**Crystals that contain oxygen: maximum atomic spin moments**

Using VASP at the r2SCAN level, we have calculated the maximum atomic spin moments of 7 crystals that contain oxygen, and the table below sets them side by side. The crystal structures used here had been relaxed beforehand with PBE+U. The column for the mean atomic mass requires no calculation, as it is given by the formula of each crystal. Calculations of this type leave open whether all the crystals listed can be made, and some of them have so far existed only on paper.

| crystal | structure | mean atomic mass (u) | max. spin moment of an atom (μB) |
|---|---|---|---|
| Ca4Cr7O16 | Fmm2 | 29 | 2.7 |
| CoPt3O4 | Cc | 89 | 2.6 |
| Ba2VGaO6 | Fm-3m | 49 | 0.0 |
| Mg3NiGe2O8 | P-3m1 | 29 | 1.7 |
| CdFeCoO4 | Imma | 42 | 4.1 |
| V3CrCuO10 | C2/m | 29 | 2.3 |
| Rb2Mn2O3 | I2_13 | 47 | 4.3 |

Comparing the maximum atomic spin moment with the mean atomic mass, we find no clear pattern connecting the two for these crystals. The maximum atomic spin moment ranges from 0.0 μB for Ba2VGaO6 up to 4.3 μB for Rb2Mn2O3.